# Table: degree of spin polarisation near the Fermi level and density of states near the Fermi level for crystals of three elements

We ran revPBE calculations in FLEUR MaX-R8.1 on 9 crystals of three elements and collected their degree of spin polarisation near the Fermi level and density of states near the Fermi level in the table below. We did not relax the structures again here. They come from an earlier relaxation with PBEsol. The mean atomic mass is not a calculated result. It follows directly from the formula.

```
crystal	structure	mean atomic mass (u)	degree of spin polarisation (%)	DOS within 0.2 eV of the Fermi level (states/eV per atom)
Al2Co3Ir3	P-6m2	100.93	48	1.4
Al2Co3Ru3	P-6m2	66.75	15	1.2
Co2AgPd	P2/m	83.04	73	1.1
V3Mn3Sn2	P-6m2	69.38	6	0.9
RuBiO3	cubic perovskite	71.61	48	0.7
BaCoS2	P4/nmm	65.10	10	0.7
In2CoCu	P-6m2	88.03	24	0.7
FeCoB2	P2_1/m	34.10	68	0.6
CaCo2P2	I4/mmm	43.98	31	0.5
```

The highest degree of spin polarisation near the Fermi level belongs to Co2AgPd, with 73 %, and the lowest degree of spin polarisation near the Fermi level to V3Mn3Sn2, with 6 %. Do not look for a trend between the mean atomic mass and the degree of spin polarisation near the Fermi level here, because the table does not show one.